Using VASP 6.6.1 with PBEsol+D3(BJ), I obtained the volume per atom and density of 10 crystals of two elements, listed in the table below. Unlike the other columns, the mean atomic mass was not calculated but obtained from the formula.

\begin{tabular}{lrrrr}
\hline
crystal & structure & volume per atom (Å³) & density (g/cm³) & mean atomic mass (u) \\
\hline
Ta2C & CdI2 type & 13.32 & 15.54 & 124.64 \\
HfC & rock salt & 11.97 & 13.21 & 95.25 \\
TaSi2 & P6\_422 & 13.88 & 9.46 & 79.04 \\
NaI & rock salt & 30.62 & 4.06 & 74.95 \\
GaGe & zinc blende & 22.49 & 5.25 & 71.18 \\
LiIn & Fd-3m & 18.25 & 5.54 & 60.88 \\
ZrB & P4/mmm & 16.00 & 5.29 & 51.02 \\
Cu2O & Pn-3m & 12.29 & 6.44 & 47.70 \\
Li2Se & antifluorite & 16.44 & 3.13 & 30.95 \\
SiO2 & I4\_122 & 14.61 & 2.28 & 20.03 \\
\hline
\end{tabular}

The volume per atom ranges from 11.97 Å³ for HfC to 30.62 Å³ for NaI. There is a general tendency for the density to be lower when the volume per atom is larger. For GaGe and SiO2, the trend is reversed: GaGe has the larger volume per atom of the two (22.49 Å³ and 14.61 Å³), but the density of GaGe (5.25 g/cm³) is higher than that of SiO2 (2.28 g/cm³). Even with a larger volume per atom, GaGe is denser than SiO2. The reason is the mean atomic mass, which is 71.18 u for GaGe and 20.03 u for SiO2.